**Table of outward shift of the neighbours and maximum shift of a host atom for tellurium vacancies in crystals that contain tellurium**

Below are the outward shift of the neighbours and maximum shift of a host atom for 15 tellurium vacancies in crystals that contain tellurium. All values were calculated with r2SCAN using the unnamed plane-wave code.

| crystal | crystal structure | defect | mean outward shift of neighbours (Å) | max. shift of a host atom (Å) |
|---|---|---|---|---|
| Zn5CdTe6 | Cm | Te vacancy (site 1 of 6), cell of 23 atoms | 0.0 | 1.280 |
| Ga2TeS2 | I4_1md | Te vacancy, cell of 39 atoms | -0.4 | 0.412 |
| La5AgTe8 | I-4 | Te vacancy (site 1 of 2), cell of 27 atoms | 0.1 | 2.142 |
| WTeSe | – | Te vacancy, sheet, cell of 35 atoms | -0.1 | 0.232 |
| AuPd2Te6 | P-31m | Te vacancy, cell of 26 atoms | 0.0 | 0.858 |
| SnTe2 | Fd-3m | Te vacancy, cell of 23 atoms | 0.3 | 0.319 |
| Cd2TeSe | P-4m2 | Te vacancy, cell of 31 atoms | -0.1 | 0.852 |
| Bi3SbTe6 | – | Te vacancy (site 5 of 6), sheet, cell of 19 atoms | -0.1 | 0.305 |
| La2SbTe3 | P4/nmm | Te vacancy (site 3 of 3), cell of 23 atoms | 0.1 | 0.204 |
| Zn3Cd2Te2S3 | R3m | Te vacancy (site 2 of 2), cell of 29 atoms | -0.2 | 0.975 |
| Zn3CdHg3Te7 | R3m | Te vacancy (site 2 of 7), cell of 41 atoms | -0.4 | 0.992 |
| AgInTe2 | P-4m2 | Te vacancy, cell of 31 atoms | 0.0 | 0.688 |
| MgZnCdTe3 | P3m1 | Te vacancy (next to 4 Mg), cell of 47 atoms | -0.3 | 0.523 |
| Pt3Te4Se2 | Cm | Te vacancy (site 3 of 4), cell of 26 atoms | 0.1 | 0.146 |
| Cd3Hg3Te5S | Cm | Te vacancy (site 3 of 5), cell of 35 atoms | -0.2 | 1.830 |

The maximum shift of a host atom ranges from 0.146 Å for the Te vacancy in Pt3Te4Se2 to 2.142 Å for the Te vacancy in La5AgTe8. No clear connection between maximum shift of a host atom and outward shift of the neighbours appears among the crystals listed.